Results for point defects in crystals that contain tellurium: substitution energy and density of states near the Fermi level

For 14 point defects in crystals that contain tellurium, the substitution energy and density of states near the Fermi level given here were obtained from calculations with rev-vdW-DF2, performed in VASP.

| crystal | crystal structure | defect | substitution energy (eV) | DOS within 0.4 eV of the Fermi level (states/eV per atom) |
|---|---|---|---|---|
| Pt3TeSe2S3 | Cm | In-doped, cell of 27 atoms | 0.2 | 0.2 |
| ZrHfTeSe3 | P3m1 | Sb-doped, cell of 24 atoms | 1.3 | 0.3 |
| Pt3TeSe5 | P3m1 | Ga-doped, cell of 36 atoms | −0.4 | 0.3 |
| TaMoTe2Se2 | P3m1 | I-doped, cell of 24 atoms | −0.7 | 0.3 |
| ZrHf2Te2Se4 | P3m1 | I-doped, cell of 36 atoms | 0.4 | 0.3 |
| GaGe2SbTe5 | P3m1 | Mg-doped, cell of 36 atoms | −1.1 | 0.3 |
| ZrWTe3Se | P3m1 | Sb-doped, cell of 24 atoms | 3.4 | 0.4 |
| TaMoTeSe3 | P3m1 | Sb-doped, cell of 24 atoms | 0.5 | 0.4 |
| TiMoTe4 | P-6m2 | I-doped, cell of 24 atoms | 0.1 | 0.5 |
| CrTe2 | P-3m1 | Se-doped, cell of 27 atoms | −0.4 | 0.5 |
| ZrTaTe4 | P-3m1 | Nb-doped, cell of 24 atoms | −0.4 | 0.5 |
| AuGe2SbTe5 | P3m1 | Pb-doped, cell of 36 atoms | −0.4 | 0.5 |
| TaWTe4 | P-6m2 | Fe-doped, cell of 24 atoms | 0.7 | 0.6 |
| TiWTe4 | P-6m2 | Sb-doped, cell of 24 atoms | 1.1 | 0.6 |

The substitution energy does not follow the density of states near the Fermi level in any recognizable way across the crystals listed. Taken as a group, the 3 crystals that contain tungsten reach a mean substitution energy of 1.7 eV. The mean for the rest of the table is −0.1 eV. The highest substitution energy in the table belongs to Sb-doped ZrWTe3Se, with 3.4 eV. The lowest substitution energy is that of Mg-doped GaGe2SbTe5, with −1.1 eV. Only neutral defects are considered, and the energies assume that atoms are exchanged with the pure elements.